Density, mean nearest-neighbour distance, maximum atomic spin moment and formation energy across crystals of space group P3m1, as calculated

GPAW calculations at the PBE+D3(BJ) level supplied the density, mean nearest-neighbour distance, maximum atomic spin moment and formation energy of the 6 crystals of space group P3m1 collected here.

| crystal | density (g/cm³) | mean nearest-neighbour distance (Å) | max. spin moment of an atom (μB) | formation energy (eV/atom) |
|---|---|---|---|---|
| VW3Se6S2 | 8.290 | 2.479 | 0.8 | −0.689 |
| VMo3Se4S4 | 5.919 | 2.430 | 0.8 | −0.844 |
| VMoTe3S | 7.072 | 2.590 | 0.7 | −0.456 |
| VWTeS3 | 6.913 | 2.436 | 0.6 | −0.722 |
| Nb2ReWS8 | 6.281 | 2.429 | 0.4 | −0.932 |
| NbReMo2S8 | 5.768 | 2.412 | 0.3 | −0.904 |

Where the formation energy is higher, the mean nearest-neighbour distance is usually larger too. NbReMo2S8 and Nb2ReWS8 do not fit the pattern. The formation energy of NbReMo2S8, −0.904 eV/atom, is higher than that of Nb2ReWS8, −0.932 eV/atom, but its mean nearest-neighbour distance is smaller: 2.412 Å versus 2.429 Å. The highest formation energy in the table belongs to VMoTe3S, at −0.456 eV/atom, and the lowest formation energy to Nb2ReWS8, at −0.932 eV/atom.

Whether every crystal here can actually be made is a question these calculations cannot answer, and some are known only on paper.